# Crystals that contain silver: formation energy, effective electron mass, effective hole mass and volume per atom

Below you will find 8 crystals that contain silver, each with its formation energy, effective electron mass, effective hole mass and volume per atom as calculated in VASP 6.6.1 with SCAN.

```
crystal        structure  formation energy (eV/atom)  electron mass (mₑ)  hole mass (mₑ)  volume per atom (Å³)
La3AgSiS7           P6_3                       -1.88                0.99             1.3                  23.0
La6Ag2SiGeS14         P3                       -1.83                0.98             1.2                  23.1
La3AgGeS7           P6_3                       -1.78                0.98             1.1                  23.3
KAgCl2             P-3m1                       -1.37                0.39             1.6                  25.2
ZrAlAg2BO6           R3m                       -2.19                0.37             3.2                  12.8
Ag2PtI3Br           Amm2                       -0.25                0.36             1.0                  30.5
NaGa2AgTe4           I-4                       -0.44                0.11             0.3                  32.0
GaAgHg2S4         Pmn2_1                       -0.38                0.08             0.2                  23.5
```

There is a tendency for a larger volume per atom to go with a higher formation energy. It is a tendency, not a strict rule. Compare KAgCl2 with GaAgHg2S4: the volume per atom is 25.2 Å³ for KAgCl2 and 23.5 Å³ for GaAgHg2S4, so KAgCl2 has the larger volume per atom. Even so, its formation energy of -1.37 eV/atom is lower than the -0.38 eV/atom of GaAgHg2S4. Of the crystals in the table, NaGa2AgTe4 has the largest volume per atom (32.0 Å³) and ZrAlAg2BO6 the smallest volume per atom (12.8 Å³). These calculations say nothing about whether every one of these crystals can be synthesised, and some exist only on paper.